**Computed volume per atom, minimum direct gap and density in crystals that contain nitrogen**

All volume per atom, minimum direct gap and density values in the following table come from rev-vdW-DF2 calculations in CP2K 2026.2. The table covers 13 crystals that contain nitrogen.

| crystal | structure | volume per atom (Å³) | minimum direct gap (eV) | density (g/cm³) |
|---|---|---|---|---|
| AlGa2In3N6 | Cm | 13.668 | 0.5 | 6.023 |
| GaAlN2 | R-3m | 9.107 | 2.5 | 5.685 |
| Ge5SnN8 | I-4 | 12.318 | 1.2 | 5.719 |
| LaZrNO2 | I2_12_12_1 | 14.241 | 2.5 | 6.440 |
| AlBPN | P-6m2 | 14.889 | 0.6 | 2.308 |
| YAl2InN4 | P-42m | 13.596 | 1.7 | 4.790 |
| Hf2GeN4 | R3m | 12.319 | 0.6 | 9.352 |
| AlN | rock salt | 8.402 | 5.5 | 4.050 |
| SiGe4SnN8 | C2/m | 10.650 | 1.1 | 6.118 |
| AlPN2 | C2/m | 12.449 | 1.5 | 2.867 |
| Al3InP3N | Pmm2 | 18.777 | 0.9 | 3.346 |
| Sr2ZnN2 | I4/mmm | 19.247 | 0.7 | 4.635 |
| YIn2N3 | Immm | 13.617 | 0.4 | 7.328 |

Of all entries, Hf2GeN4 has the highest density, at 9.352 g/cm³, and AlBPN the lowest, at 2.308 g/cm³. Among these crystals, knowing the minimum direct gap tells me little about the density. If I take only the 3 crystals that contain phosphorus, the mean density is 2.840 g/cm³. Without them it is 6.014 g/cm³.